Here are mean nearest-neighbour distance and density for 12 crystals of two elements. The calculations used PET-OMAD-S and were carried out in UPET 0.3.1. The mean atomic mass is not a result of the calculations. It follows from the formula.

```
crystal,mean nearest-neighbour distance (Å),density (g/cm³),mean atomic mass (u)
TiP (rock salt),2.46,4.373,39.4
MgF2 (fluorite),2.14,3.445,20.8
HfTi (C2),2.87,9.766,113.2
HfC (zinc blende),2.17,10.122,95.3
ZrP2 (P6/mmm),2.53,5.328,51.1
Cu3Ir (Cu3Au type),2.57,13.165,95.7
RuP2 (Pnnm),2.27,6.317,54.3
RuSi (zinc blende),2.28,5.914,64.6
Fe2Si3 (P-4c2),2.20,5.576,39.2
Ni4N (P-43m),1.72,7.982,49.8
InSb (I-4m2),3.01,7.355,118.3
SnO2 (P3_121),1.96,5.061,50.2
```

A larger mean nearest-neighbour distance tends to go with a higher mean atomic mass. Compare TiP with HfC. The mean nearest-neighbour distance of TiP, 2.46 Å, is larger than the 2.17 Å of HfC. The mean atomic mass of TiP, 39.4 u, is lower than the 95.3 u of HfC. This goes against the tendency.

The tendency also fails for Fe2Si3 and SnO2. Fe2Si3 has the larger mean nearest-neighbour distance of the two, with 2.20 Å compared to 1.96 Å. Its mean atomic mass of 39.2 u is nevertheless lower than the 50.2 u of SnO2. ZrP2 and Cu3Ir have nearly the same mean nearest-neighbour distance, 2.53 Å and 2.57 Å. Their mean atomic masses differ clearly, at 51.1 u and 95.7 u. The mean nearest-neighbour distance ranges from 1.72 Å for Ni4N to 3.01 Å for InSb.